Set: 8 crystals with the Heusler structure. Quantities: lattice parameters a. Source: PBEsol calculations in VASP. Mean atomic mass comes from the formula, not from the calculations.

\begin{tabular}{lrr}
\hline
crystal & a (Å) & mean atomic mass (u) \\
\hline
Mn2CrSi & 5.53 & 47 \\
HfFe2C & 5.56 & 76 \\
MnInCu2 & 6.09 & 74 \\
ScNbRu2 & 6.29 & 85 \\
AgPd2Sn & 6.39 & 110 \\
LiMg2Au & 6.51 & 63 \\
Ca2AuSb & 7.40 & 100 \\
RbKAu2 & 7.91 & 130 \\
\hline
\end{tabular}

In most cases, where the mean atomic mass is higher, the lattice parameter a is larger. The trend fails for HfFe2C against LiMg2Au. Mean atomic mass: 76 u and 63 u. Lattice parameter a: 5.56 Å and 6.51 Å. The lattice parameter a of HfFe2C is smaller despite the higher mean atomic mass.

Top of the range in lattice parameter a: RbKAu2, 7.91 Å. Bottom: Mn2CrSi, 5.53 Å. Mean lattice parameter a: 7.27 Å for the 3 crystals that contain gold, 5.97 Å for the others.